Point defects in crystals that contain scandium: outward shift of the neighbours, defect formation energy and density of states near the Fermi level

The table lists the outward shift of the neighbours, defect formation energy and density of states near the Fermi level of 11 point defects in crystals that contain scandium, calculated with r2SCAN in the unnamed plane-wave code.

```json
[
  {"crystal": "YScCo4B4", "crystal structure": "P4/mmm", "defect": "Y-on-Co antisite, cell of 40 atoms", "mean outward shift of neighbours (Å)": 0.360, "defect formation energy (eV)": 5.5, "DOS within 0.4 eV of the Fermi level (states/eV per atom)": 0.454},
  {"crystal": "ScNbB2", "crystal structure": "Pmn2_1", "defect": "B vacancy (site 2 of 2), cell of 31 atoms", "mean outward shift of neighbours (Å)": 0.233, "defect formation energy (eV)": 2.9, "DOS within 0.4 eV of the Fermi level (states/eV per atom)": 0.528},
  {"crystal": "Sc5PN4", "crystal structure": "R-3m", "defect": "Sc vacancy (site 2 of 3), cell of 29 atoms", "mean outward shift of neighbours (Å)": 0.166, "defect formation energy (eV)": 6.4, "DOS within 0.4 eV of the Fermi level (states/eV per atom)": 0.093},
  {"crystal": "Sc8ZrN6", "crystal structure": "R-3", "defect": "Sc vacancy (6-fold site), cell of 29 atoms", "mean outward shift of neighbours (Å)": 0.161, "defect formation energy (eV)": 4.1, "DOS within 0.4 eV of the Fermi level (states/eV per atom)": 0.355},
  {"crystal": "BaSc4Si3", "crystal structure": "P4/mmm", "defect": "Si vacancy (5-fold site), cell of 31 atoms", "mean outward shift of neighbours (Å)": 0.101, "defect formation energy (eV)": 2.7, "DOS within 0.4 eV of the Fermi level (states/eV per atom)": 0.705},
  {"crystal": "MgSc", "crystal structure": "CsCl type", "defect": "Sc-on-Mg antisite, cell of 32 atoms", "mean outward shift of neighbours (Å)": 0.035, "defect formation energy (eV)": 0.6, "DOS within 0.4 eV of the Fermi level (states/eV per atom)": 1.106},
  {"crystal": "Sc5Ta5Ge6", "crystal structure": "Pm", "defect": "Ge vacancy (site 1 of 6), cell of 31 atoms", "mean outward shift of neighbours (Å)": -0.004, "defect formation energy (eV)": 3.6, "DOS within 0.4 eV of the Fermi level (states/eV per atom)": 0.603},
  {"crystal": "Sc2MnPt9", "crystal structure": "P4/mmm", "defect": "Mn-on-Pt antisite (site 1 of 4), cell of 24 atoms", "mean outward shift of neighbours (Å)": -0.018, "defect formation energy (eV)": -0.4, "DOS within 0.4 eV of the Fermi level (states/eV per atom)": 0.610},
  {"crystal": "Sc4Ir7Si6", "crystal structure": "Im-3m", "defect": "Sc vacancy, cell of 33 atoms", "mean outward shift of neighbours (Å)": -0.051, "defect formation energy (eV)": 4.6, "DOS within 0.4 eV of the Fermi level (states/eV per atom)": 0.448},
  {"crystal": "ScNi2", "crystal structure": "cubic Laves", "defect": "Ni-on-Sc antisite, cell of 24 atoms", "mean outward shift of neighbours (Å)": -0.055, "defect formation energy (eV)": -0.4, "DOS within 0.4 eV of the Fermi level (states/eV per atom)": 0.798},
  {"crystal": "Sc4Co7Ge6", "crystal structure": "Im-3m", "defect": "Sc vacancy, cell of 33 atoms", "mean outward shift of neighbours (Å)": -0.068, "defect formation energy (eV)": 4.2, "DOS within 0.4 eV of the Fermi level (states/eV per atom)": 0.650}
]
```

As a tendency, the defect formation energy is lower where the density of states near the Fermi level is higher. The tendency does not hold for the Sc vacancy in Sc4Co7Ge6 against the B vacancy in ScNbB2. With a density of states near the Fermi level of 0.650 states/eV per atom against 0.528 states/eV per atom, the Sc vacancy in Sc4Co7Ge6 still has a defect formation energy of 4.2 eV, which is higher than the 2.9 eV of the B vacancy in ScNbB2. The Ge vacancy in Sc5Ta5Ge6 and the Mn-on-Pt antisite in Sc2MnPt9 nearly match in density of states near the Fermi level (0.603 states/eV per atom, 0.610 states/eV per atom). In defect formation energy they clearly do not (3.6 eV, -0.4 eV). Defect energies here are for neutral defects, with atoms exchanged with the pure elements.